Lattice parameter a, density of states near the Fermi level and formation energy of crystals of space group P-3m1 that contain aluminium

I ran LDA calculations in Quantum ESPRESSO for 10 crystals of space group P-3m1 that contain aluminium, and the table collects the resulting lattice parameter a, density of states near the Fermi level and formation energy.

| crystal | a (Å) | DOS within 0.2 eV of the Fermi level (states/eV per atom) | formation energy (eV/atom) |
|---|---|---|---|
| Al3Pt2 | 4.172 | 0.169 | -1.02 |
| Al3Pd2 | 4.166 | 0.226 | -0.82 |
| AlCo2Si2 | 3.862 | 0.280 | -0.65 |
| SrAl2H2 | 4.455 | 0.056 | -0.43 |
| AlCo2Ge2 | 3.982 | 0.351 | -0.38 |
| TiAl | 2.896 | 0.737 | -0.16 |
| AlIn2P3 | 3.740 | 0.449 | -0.14 |
| AlIn2As3 | 3.881 | 0.484 | -0.12 |
| NbAl | 2.873 | 0.693 | -0.01 |
| AlCo2Pb2 | 3.984 | 0.838 | 0.10 |

In most cases, a crystal whose lattice parameter a is larger has a density of states near the Fermi level that is lower. AlCo2Pb2 and AlIn2P3 are a case where the trend breaks. Although AlCo2Pb2 has the larger lattice parameter a, at 3.984 Å versus 3.740 Å, its density of states near the Fermi level is higher, at 0.838 states/eV per atom versus 0.449 states/eV per atom. AlCo2Ge2 and AlCo2Pb2 have nearly the same lattice parameter a (3.982 Å and 3.984 Å), but their densities of states near the Fermi level differ clearly, at 0.351 states/eV per atom and 0.838 states/eV per atom.